## Maximum atomic spin moment and gap between filled and empty levels across point defects in crystals that contain chlorine

Here are 6 point defects in crystals that contain chlorine with their maximum atomic spin moment and gap between filled and empty levels. The values come from WC calculations run in SIESTA.

| crystal | crystal structure | defect | max. spin moment of an atom (μB) | gap between filled and empty levels (eV) |
|---|---|---|---|---|
| LiCl | Immm | Cl vacancy, −2% biaxial strain in the (110) plane, cell of 31 atoms | 0.125 | 1.1 |
| CdCl2 | – | Cd vacancy, sheet, cell of 35 atoms | 0.249 | 0.0 |
| ZnGeCl6 | – | Zn vacancy, sheet, cell of 31 atoms | 0.248 | 0.1 |
| Sr2NCl | R-3m | C-doped, +1% biaxial strain in the (0001) plane, cell of 28 atoms | 0.585 | 0.2 |
| Rb2PbCl6 | Fm-3m | Rb vacancy, cell of 35 atoms | 0.041 | 0.0 |
| K2BrCl | P4/mmm | Cl vacancy, cell of 31 atoms | 0.132 | 0.1 |

Sorting by gap between filled and empty levels tells little about maximum atomic spin moment. The two look unrelated in this set.